Values of density and volume per atom were calculated for 11 elemental crystals using revPBE+D4 in VASP and are tabulated here.

| crystal | structure | density (g/cm³) | volume per atom (Å³) |
|---|---|---|---|
| Bi | bcc | 11.56 | 30.0 |
| Os | hcp | 22.58 | 14.0 |
| Te | P3_121 | 6.76 | 31.4 |
| Pd | fcc | 11.90 | 14.8 |
| Ga | Pm-3m | 6.26 | 18.5 |
| Pd | bcc | 11.80 | 15.0 |
| Ag | bcc | 10.52 | 17.0 |
| Al | hcp | 2.85 | 15.7 |
| In | I4/mmm | 7.27 | 26.2 |
| Ir | hcp | 22.65 | 14.1 |
| K | bcc | 0.86 | 75.5 |

- The volume per atom ranges from 14.0 Å³ for Os to 75.5 Å³ for K.
- Crystals with a larger volume per atom tend to have a lower density, though not without exception.
- Compare Bi and Al: the volume per atom is 30.0 Å³ for Bi and 15.7 Å³ for Al, so Bi has the larger volume per atom. Its density is nevertheless higher, at 11.56 g/cm³ against 2.85 g/cm³.
- Although the atoms of Bi take up more room than those of Al, they are heavier on average, at 208.98 u against 26.98 u. This is why Bi has the higher density.